## Computed values of net spin moment per atom and density of states near the Fermi level for crystals of space group Cmmm

For 10 crystals of space group Cmmm, the net spin moment per atom and density of states near the Fermi level were computed at the r2SCAN level with VASP 6.6.1. The results are collected in the table. All crystal structures had first been relaxed with PBE before the values were calculated. No calculation is required for the mean atomic mass, which is determined by the formula.

| crystal | net moment per atom (μB) | DOS within 0.2 eV of the Fermi level (states/eV per atom) | mean atomic mass (u) |
|---|---|---|---|
| Fe3Co2Ni | 2.24 | 0.826 | 57.35 |
| Fe5Pt2Ru | 2.10 | 0.966 | 96.31 |
| Mn2Fe2N | 2.06 | 0.557 | 47.11 |
| Fe4PdPt3 | 1.77 | 0.631 | 114.38 |
| Fe2NiPt | 1.76 | 0.623 | 91.37 |
| CdFe4PbB4 | 0.68 | 0.613 | 58.62 |
| VMnO4 | 0.67 | 0.275 | 28.31 |
| ZnFe2B2 | 0.58 | 0.560 | 39.74 |
| VCrO4 | 0.50 | 0.333 | 27.82 |
| TiTaO4 | 0.13 | 0.467 | 48.80 |

The largest net spin moment per atom in the table is found for Fe3Co2Ni (2.24 μB), the smallest for TiTaO4 (0.13 μB). The net spin moment per atom is mostly larger where the density of states near the Fermi level is higher.

This tendency is not followed by Fe2NiPt and Mn2Fe2N. Although Fe2NiPt has the higher density of states near the Fermi level (0.623 states/eV per atom against 0.557 states/eV per atom), its net spin moment per atom is smaller (1.76 μB against 2.06 μB). Although Mn2Fe2N and ZnFe2B2 have almost equal densities of states near the Fermi level, 0.557 states/eV per atom and 0.560 states/eV per atom, their net spin moments per atom are clearly different, at 2.06 μB and 0.58 μB.